# Calculated density and lattice parameter a of crystals of space group I-42m

The 9 crystals of space group I-42m in the table below are compared by their density and lattice parameter a, which were computed with UPET at the PET-OMAD-S+D3(BJ) level. Unlike the other columns, the mean atomic mass was not calculated but taken from the formula of each crystal.

| crystal | density (g/cm³) | mean atomic mass (u) | a (Å) |
|---|---|---|---|
| Hf3TiO8 | 9.4 | 59.3 | 4.9620 |
| Cu2HgSnSe4 | 6.8 | 95.3 | 5.7427 |
| InCd2AuSe4 | 6.6 | 106.6 | 6.0276 |
| Cu2ZnSnSe4 | 6.0 | 78.4 | 5.5935 |
| InCd2CuSe4 | 5.9 | 89.9 | 5.8396 |
| Zr3TiO8 | 5.8 | 37.5 | 4.9909 |
| TiCu4S4 | 5.0 | 47.8 | 5.2938 |
| Al2GaInP4 | 3.6 | 45.3 | 5.5201 |
| Na3VO4 | 2.7 | 23.0 | 4.9369 |

There is a tendency in the table for a larger lattice parameter a to go together with a higher mean atomic mass, even if not every crystal fits it. Not all crystals fit this pattern, as the case of Al2GaInP4 and Hf3TiO8 shows: the lattice parameter a of Al2GaInP4 is larger (5.5201 Å against 4.9620 Å), while its mean atomic mass is lower (45.3 u against 59.3 u).